None of the numbers below were measured. The distance to the site's neighbours, change in volume per atom and substitution energy of these 13 chlorine-doped crystals were calculated with LDA in CP2K.

```
crystal    crystal structure                                                                defect  mean distance to neighbours (Å)  change in volume (%)  substitution energy (eV)
VInP2I2                P-6m2                                            Cl-doped, cell of 24 atoms                            2.759                 -1.83                    -0.620
MoSeS                   C2/m                                            Cl-doped, cell of 24 atoms                            2.468                 -0.34                     1.114
TiSn2Se5S               P3m1                                            Cl-doped, cell of 36 atoms                            2.734                  0.13                    -0.972
Sb4Te3Se3                P-1                                            Cl-doped, cell of 30 atoms                            3.119                  1.04                    -0.591
PbSb2Te4                R-3m                                            Cl-doped, cell of 28 atoms                            2.928                 -0.40                    -0.381
Sn3Se4S2               P-3m1                                            Cl-doped, cell of 36 atoms                            2.767                 -0.04                    -1.054
ZnCdSeS                  R3m                                            Cl-doped, cell of 28 atoms                            2.622                  1.62                     0.711
Mo2TeSe2S               P3m1  Cl-doped, +1.6% biaxial strain in the (0001) plane, cell of 24 atoms                            2.448                 -0.40                    -0.527
TiMoSe2S2               P3m1                                            Cl-doped, cell of 24 atoms                            2.469                  0.56                    -0.788
Bi2Se                  P-3m1                                            Cl-doped, cell of 36 atoms                            3.187                  1.02                    -1.388
Bi4Se3                  R-3m                                            Cl-doped, cell of 28 atoms                            2.931                  0.42                    -0.383
SnTe               rock salt                                            Cl-doped, cell of 32 atoms                            3.113                 -0.48                    -0.254
TiMoSeS3                P3m1                                            Cl-doped, cell of 24 atoms                            2.484                  0.89                    -0.910
```

Sorting the crystals by substitution energy does not bring any clear order to their changes in volume per atom. No crystal in the table exceeds the substitution energy of Cl-doped MoSeS, at 1.114 eV, and none falls below that of Cl-doped Bi2Se, at -1.388 eV. For these defects, which are neutral, the energies are given for atoms exchanged with the pure elements.